**The work function, mean nearest-neighbour distance and surface energy of films that contain boron**

Listed below are the work function, mean nearest-neighbour distance and surface energy of 8 films that contain boron, as calculated in VASP with r2SCAN.

| crystal | crystal structure | film | work function (eV) | mean nearest-neighbour distance (Å) | surface energy (J/m²) |
|---|---|---|---|---|---|
| TaNiB2(001) | Pnma | 8.1 Å | 4.867 | 1.9788 | 3.13 |
| V3B2(100) | P4/mbm | 5.7 Å | 4.069 | 2.0220 | 4.14 |
| FeB2(100) | Pnma | 7.2 Å | 5.214 | 1.7869 | 2.82 |
| SrB6(110) | Pm-3m | 14.8 Å | 4.883 | 1.8809 | 3.04 |
| HfB2(11-20) | P6/mmm | 9.4 Å | 4.307 | 2.0065 | 3.80 |
| TaB2(11-20) | P6/mmm | 6.2 Å | 4.829 | 1.9790 | 2.34 |
| ZrB2(11-20) | P6/mmm | 7.9 Å | 3.967 | 2.0126 | 3.53 |
| WB(110) | I4_1/amd | 4.4 Å | 4.629 | 2.0348 | 2.47 |

The largest mean nearest-neighbour distance in the table belongs to WB(110), at 2.0348 Å, while the smallest is that of FeB2(100), at 1.7869 Å. The work function and the mean nearest-neighbour distance tend to move in opposite directions: crystals with a larger work function mostly show a smaller mean nearest-neighbour distance. WB(110) departs from this tendency: its work function is larger than that of ZrB2(11-20) (4.629 eV against 3.967 eV), yet its mean nearest-neighbour distance is larger (2.0348 Å against 2.0126 Å).